The calculations used r2SCAN in the unnamed code and cover 8 crystals of the CdI2 type. For each, the table gives the Fermi velocity, bulk modulus and lattice parameter c.

| crystal | mean Fermi velocity (×10⁵ m/s) | bulk modulus (GPa) | c (Å) |
|---|---|---|---|
| In2Au | 11.5 | 47 | 6.251 |
| SrSi2 | 6.4 | 60 | 5.158 |
| Nb2Si | 5.6 | 155 | 5.313 |
| Ta2Nb | 4.0 | 194 | 2.872 |
| V2B | 3.4 | 194 | 4.562 |
| TiMo2 | 4.1 | 208 | 2.806 |
| TiW2 | 3.8 | 239 | 2.771 |
| NbMo2 | 7.7 | 239 | 2.790 |

There is a tendency for the bulk modulus to be lower where the lattice parameter c is larger. A departure from this pattern appears for Nb2Si and SrSi2. The lattice parameter c is larger for Nb2Si (5.313 Å) than for SrSi2 (5.158 Å), yet the bulk modulus is higher for Nb2Si (155 GPa) than for SrSi2 (60 GPa).